Density, mean nearest-neighbour distance and formation energy in a set of crystals that contain chromium

Here we look at 13 crystals that contain chromium. Their density, mean nearest-neighbour distance and formation energy were calculated with MACE-MPA-0 in MACE and are given in the table. The mean atomic mass simply follows from each formula and does not come from the calculations.

```
crystal            mean atomic mass (u)  density (g/cm³)  mean nearest-neighbour distance (Å)  formation energy (eV/atom)
CrAgWS4 (P2/m)                    67.42              5.2                               2.3990                     −0.4341
CrB (I4_1/amd)                    31.40              6.3                               1.9575                     −0.5445
VCrAs2 (P-3m1)                    63.20              6.6                               2.5105                     −0.2876
TaCrP2 (P3m1)                     73.72              6.9                               2.3127                     −0.0218
CrAl2FeCo4 (R-3m)                 49.69              7.1                               2.4673                     −0.2853
Nb2CrN3 (I4/mmm)                  46.64              7.4                               2.1103                     −0.7547
CrNi6Mo (Pmm2)                    62.51              9.0                               2.5021                     −0.0467
Hf3Cr3C4 (P3m1)                   73.95              9.9                               2.1048                     −0.3194
Cr3Co3Bi2 (P-6m2)                 93.84             10.2                               2.4703                      0.4089
TaCr2 (P6_3/mmc)                  94.98             11.3                               2.5604                     −0.1196
NbCrW3N5 (P3m1)                   76.65             12.9                               2.1306                     −0.4408
Ta5CrC6 (Cmmm)                    85.73             13.2                               2.1801                     −0.5227
Ta5Cr2WN8 (C2/m)                  81.54             13.2                               2.1542                     −0.7712
```

Of the crystals in the table, TaCr2 has the largest mean nearest-neighbour distance, at 2.5604 Å, and CrB has the smallest mean nearest-neighbour distance, at 1.9575 Å. The formation energy and the mean nearest-neighbour distance mostly rise together here. TaCrP2 and VCrAs2 go against this. Although TaCrP2 has the higher formation energy of the two, −0.0218 eV/atom against −0.2876 eV/atom, its mean nearest-neighbour distance is smaller, 2.3127 Å against 2.5105 Å.